**Calculated electron affinity, mean nearest-neighbour distance, minimum direct gap and ionisation energy for films with (11-20) faces**

Let's start with the table. It holds the electron affinity, mean nearest-neighbour distance, minimum direct gap and ionisation energy of 12 films with (11-20) faces, all computed with PBE in GPAW.

| crystal | crystal structure | film | electron affinity (eV) | mean nearest-neighbour distance (Å) | minimum direct gap (eV) | ionisation energy (eV) |
|---|---|---|---|---|---|---|
| CdHgS2(11-20) | R3m | 6.3 Å | 4.47 | 2.51 | 1.3 | 5.765 |
| ZnCdSe2(11-20) | P3m1 | 8.4 Å | 4.12 | 2.49 | 1.7 | 5.840 |
| NaGeN(11-20) | P6_3mc | 9.3 Å | 2.15 | 2.09 | 1.0 | 3.098 |
| SrCaAl4Si4(11-20) | – | 8 Å, Sr at the surface | 3.13 | 2.59 | 0.6 | 3.475 |
| Rb2PdC2(11-20) | P-3m1 | 5.5 Å | 0.71 | 2.09 | 1.1 | 1.546 |
| GaInS3(11-20) | R3c | 6.4 Å | 5.08 | 2.35 | 1.2 | 6.270 |
| In3AsP2(11-20) | P3m1 | 6.4 Å | 4.46 | 2.58 | 0.9 | 5.116 |
| AlGa2As3(11-20) | P3m1 | 4.1 Å | 3.64 | 2.43 | 1.8 | 5.376 |
| ZnHgS2(11-20) | R3m | 6.0 Å | 4.36 | 2.35 | 1.5 | 5.898 |
| CsNaF2(11-20) | R-3m | 5.7 Å | 1.06 | 2.47 | 4.0 | 5.082 |
| ZnS(11-20) | wurtzite | 3.8 Å | 3.23 | 2.27 | 3.1 | 6.329 |
| TiSi3C4(11-20) | P3m1 | 6.3 Å | 3.81 | 1.84 | 1.1 | 4.904 |

If you scan the electron affinity column, the top value belongs to GaInS3(11-20) with 5.08 eV and the bottom value to Rb2PdC2(11-20) with 0.71 eV. As a rough pattern, crystals with a higher ionisation energy also tend to have a larger electron affinity, though not every pair follows it. ZnS(11-20) and In3AsP2(11-20) go against the trend. ZnS(11-20) has the higher ionisation energy of the two (6.329 eV versus 5.116 eV), but its electron affinity of 3.23 eV is smaller than the 4.46 eV we get for In3AsP2(11-20).